Change in volume per atom, substitution energy and distance to the site's neighbours for a set of tantalum-doped crystals

The table lists the change in volume per atom, substitution energy and distance to the site's neighbours of 10 tantalum-doped crystals. All values were calculated with PET-OMAD-S in UPET.

| crystal | crystal structure | defect | change in volume (%) | substitution energy (eV) | mean distance to neighbours (Å) |
|---|---|---|---|---|---|
| Zr3HfS8 | Pm | Ta-doped, cell of 24 atoms | -1.78 | 1.9 | 2.520 |
| Ti2Al9W | P4/mmm | Ta-doped, cell of 24 atoms | 0.22 | 0.9 | 2.805 |
| Sc6InCd | P-6m2 | Ta-doped, cell of 24 atoms | -1.54 | 0.9 | 3.080 |
| Zr4HfN4 | I4/m | Ta-doped, cell of 36 atoms | -0.73 | 0.9 | 2.215 |
| Hf | hcp | Ta-doped, cell of 36 atoms | -0.55 | 0.5 | 3.092 |
| ZrTi2 | P-6m2 | Ta-doped, cell of 36 atoms | -0.63 | 0.1 | 2.891 |
| ZrTiSi4 | F222 | Ta-doped, cell of 36 atoms | -1.15 | 0.0 | 2.694 |
| Zr2NbC2N | P-3m1 | Ta-doped, cell of 24 atoms | -0.12 | -0.2 | 2.241 |
| WO3 | P4/nmm | Ta-doped, cell of 32 atoms | 0.95 | -0.9 | 1.934 |
| ReW2O9 | Cmmm | Ta-doped, cell of 24 atoms | 1.17 | -1.7 | 1.959 |

In general, a higher substitution energy goes with a smaller change in volume per atom, with some exceptions. Ta-doped Ti2Al9W and Ta-doped ZrTiSi4 go against this tendency. The substitution energy of Ta-doped Ti2Al9W is higher (0.9 eV against 0.0 eV), yet its change in volume per atom is larger (0.22 % against -1.15 %). The defects carry no charge. Their energies refer to atoms exchanged with the pure elements.